Calculated substitution energy and maximum gap near the Fermi level of selenium-doped crystals

Here is what I got for 13 selenium-doped crystals. The table lists their substitution energy and maximum gap near the Fermi level, all calculated with PBEsol in Quantum ESPRESSO.

| crystal | crystal structure | defect | substitution energy (eV) | max. gap near the Fermi level (eV) |
|---|---|---|---|---|
| GaAlSb2 | P-4m2 | Se-doped, cell of 32 atoms | -0.41 | 0.2 |
| Al3SbAs2 | Imm2 | Se-doped, cell of 30 atoms | -0.29 | 1.1 |
| SiS2 | – | Se-doped, sheet, cell of 36 atoms | 0.45 | 1.5 |
| Al4As3P | R3m | Se-doped, cell of 32 atoms | 0.49 | 0.9 |
| Al6SbAsP4 | Cm | Se-doped, cell of 36 atoms | 0.58 | 0.9 |
| MgZn2S3 | P3m1 | Se-doped, cell of 48 atoms | 0.59 | 2.2 |
| NaAgCl2 | P4/mmm | Se-doped, cell of 32 atoms | 1.75 | 1.2 |
| YClO | P4/nmm | Se-doped, −1.5% biaxial strain in the (001) plane, cell of 24 atoms | 3.15 | 3.8 |
| AlH6ClO4 | C2/c | Se-doped, cell of 48 atoms | 3.28 | 3.6 |
| CsRbCl2 | P4/mmm | Se-doped, cell of 32 atoms | 3.35 | 3.5 |
| NaCl | Immm | Se-doped, +0.75% biaxial strain in the (110) plane, cell of 32 atoms | 3.59 | 3.4 |
| AlAgO2 | P6_3/mmc | Se-doped, cell of 32 atoms | 5.18 | 1.2 |
| LiF | rock salt | Se-doped, cell of 32 atoms | 7.85 | 4.9 |

The substitution energy and the maximum gap near the Fermi level follow each other fairly well: a higher substitution energy mostly means a larger maximum gap near the Fermi level, with some exceptions. One case that doesn't fit is Se-doped AlAgO2 compared with Se-doped YClO. The substitution energy of Se-doped AlAgO2 is 5.18 eV and that of Se-doped YClO is 3.15 eV, but the maximum gap near the Fermi level of Se-doped AlAgO2 (1.2 eV) is smaller than the 3.8 eV of Se-doped YClO. Averaged over the 3 crystals that contain antimony, the substitution energy is -0.04 eV. For the rest it is 2.97 eV. The defects are neutral, and their energies refer to atoms exchanged with the pure elements.